# Table of mean nearest-neighbour distance and transverse speed of sound for crystals that contain arsenic

Each row of the table is one of 11 crystals that contain arsenic. The columns give mean nearest-neighbour distance and transverse speed of sound, calculated with GFN1-xTB and the program tblite.

| crystal | structure | mean nearest-neighbour distance (Å) | transverse speed of sound (km/s) |
|---|---|---|---|
| Al4GaAsP4 | I-4 | 2.40 | 3.5 |
| Al8As5P3 | Amm2 | 2.39 | 3.1 |
| Al5InAs2P4 | Cm | 2.41 | 3.0 |
| Ga7As2P5 | R3m | 2.45 | 2.9 |
| Al2AsP | Pmmm | 2.53 | 2.9 |
| Al5As4P | Imm2 | 2.39 | 2.9 |
| Al5GaAs5P | Cm | 2.41 | 2.8 |
| AlGa5As4P2 | P1 | 2.43 | 2.6 |
| Ga3In3AsP5 | Cm | 2.45 | 2.6 |
| AlIn4AsP4 | Imm2 | 2.52 | 2.3 |
| In2AsP | C2 | 2.59 | 1.9 |

There is a general trend between the transverse speed of sound and the mean nearest-neighbour distance. It is not strict, but a higher transverse speed of sound mostly means a smaller mean nearest-neighbour distance. Al2AsP and AlGa5As4P2 run against this tendency. Although Al2AsP has the higher transverse speed of sound (2.9 km/s, compared with 2.6 km/s for AlGa5As4P2), its mean nearest-neighbour distance of 2.53 Å is larger than the 2.43 Å of AlGa5As4P2.